### Calculated band gap and maximum zone-centre phonon frequency without LO shift for crystals of space group R3m

This table collects calculated band gap and maximum zone-centre phonon frequency without LO shift for 8 crystals of space group R3m. The calculations used PBE and were carried out in VASP.

<table>
<tr><th>crystal</th><th>band gap (eV)</th><th>max. phonon at Γ, no LO shift (cm⁻¹)</th></tr>
<tr><td>SrZrHfSnO6</td><td>3.28</td><td>799.61</td></tr>
<tr><td>Mg2AsF</td><td>1.01</td><td>383.09</td></tr>
<tr><td>Be2Cd2Te3Se</td><td>0.84</td><td>504.31</td></tr>
<tr><td>CuSbSO</td><td>0.65</td><td>303.84</td></tr>
<tr><td>V2MnCoAs2</td><td>0.17</td><td>332.31</td></tr>
<tr><td>GaSbAs2</td><td>0.00</td><td>262.21</td></tr>
<tr><td>AlGa2In2Sb5</td><td>0.00</td><td>301.31</td></tr>
<tr><td>Zn3Cd2TeS4</td><td>0.00</td><td>314.82</td></tr>
</table>

The maximum zone-centre phonon frequency without LO shift mostly increases along with the band gap, with some exceptions. Mg2AsF is an exception to this: its band gap is larger than that of Be2Cd2Te3Se (1.01 eV against 0.84 eV), yet its maximum zone-centre phonon frequency without LO shift is lower (383.09 cm⁻¹ against 504.31 cm⁻¹).

Across the table, SrZrHfSnO6 is at the top end of the maximum zone-centre phonon frequency without LO shift range with 799.61 cm⁻¹, and GaSbAs2 is at the bottom end with 262.21 cm⁻¹. Crystals that contain antimony, 3 in total, average 289.12 cm⁻¹ in maximum zone-centre phonon frequency without LO shift, compared with 466.83 cm⁻¹ for the remaining ones.